The table lists the band gaps of 9 crystals that contain calcium, calculated with LDA in SIESTA. The crystal structures had been relaxed with PBEsol before these calculations. Unlike the other columns, the mean atomic mass came from the formula rather than from the calculations.

| crystal | mean atomic mass (u) | band gap (eV) |
|---|---|---|
| BaSrCa2Sn2 (Pmn2_1) | 90 | 0.27 |
| SrCaPb2S6 (I-42m) | 73 | 0.00 |
| Ca2Hf2S3O3 (Fmm2) | 58 | 1.41 |
| SrCaZrPtO6 (Pmmm) | 51 | 0.00 |
| SrCaTaAlO6 (F-43m) | 43 | 3.46 |
| Ca2Zr2S3O3 (Fmm2) | 41 | 1.17 |
| Ca2RuO4 (Cmce) | 35 | 0.00 |
| Ca2Ti2S3O3 (Fmm2) | 32 | 0.36 |
| CaLi9Co2 (P6/mmm) | 18 | 0.00 |

Across the entries, the band gap and the mean atomic mass varied without a clear pattern between them. The mean band gap was 1.07 eV for the 6 crystals that contain oxygen and 0.09 eV for all other entries. Down one group of the periodic table, the band gap rose steadily: Ca2Ti2S3O3 0.36 eV, Ca2Zr2S3O3 1.17 eV, Ca2Hf2S3O3 1.41 eV. As is usual for LDA, the calculated band gaps were likely smaller than measured ones.